**Calculated values: minimum direct gap and surface energy of films with (010) faces**

We calculated the minimum direct gap and surface energy of 15 films with (010) faces with PBE in CP2K. The table collects the results.

<table>
<tr><th>crystal</th><th>crystal structure</th><th>film</th><th>minimum direct gap (eV)</th><th>surface energy (J/m²)</th></tr>
<tr><td>Sc3AlN4(010)</td><td>C2/m</td><td>4.7 Å</td><td>0.448</td><td>2.8</td></tr>
<tr><td>ZnHg2Te3(010)</td><td>Imm2</td><td>13.7 Å</td><td>0.696</td><td>0.1</td></tr>
<tr><td>ScInN2(010)</td><td>Cmmm</td><td>11.5 Å</td><td>0.713</td><td>0.9</td></tr>
<tr><td>Pb6Se5S(010)</td><td>C2/m</td><td>13.1 Å</td><td>0.891</td><td>0.3</td></tr>
<tr><td>Sc3InN4(010)</td><td>P2_1/m</td><td>6.5 Å</td><td>0.967</td><td>2.1</td></tr>
<tr><td>SnSiO4(010)</td><td>Cmmm</td><td>9.8 Å</td><td>1.243</td><td>1.1</td></tr>
<tr><td>Ga2Se3(010)</td><td>Cc</td><td>12.0 Å</td><td>1.250</td><td>0.3</td></tr>
<tr><td>ZnSnAsP(010)</td><td>Cc</td><td>4.1 Å</td><td>1.307</td><td>0.5</td></tr>
<tr><td>MgSn2O3(010)</td><td>P2_1/m</td><td>8.0 Å</td><td>1.378</td><td>0.6</td></tr>
<tr><td>ZnGeN2(010)</td><td>Pna2_1</td><td>9.7 Å</td><td>1.587</td><td>1.6</td></tr>
<tr><td>TiGeO4(010)</td><td>Cmmm</td><td>6.5 Å</td><td>1.705</td><td>0.6</td></tr>
<tr><td>Li2ZrO3(010)</td><td>C2/c</td><td>4.5 Å</td><td>1.786</td><td>2.6</td></tr>
<tr><td>Ti2N2O(010)</td><td>Cmc2_1</td><td>12.1 Å</td><td>1.952</td><td>1.3</td></tr>
<tr><td>SiGeO4(010)</td><td>Cmmm</td><td>12.3 Å</td><td>1.969</td><td>0.9</td></tr>
<tr><td>TiO2(010)</td><td>Pbcn</td><td>8.4 Å</td><td>2.602</td><td>0.8</td></tr>
</table>

In this set, the surface energy does not follow the minimum direct gap in any clear way. The surface energy is highest for Sc3AlN4(010) (2.8 J/m²) and lowest for ZnHg2Te3(010) (0.1 J/m²). Crystals that contain scandium (3 in the table) average 1.9 J/m² in surface energy, the others 0.9 J/m².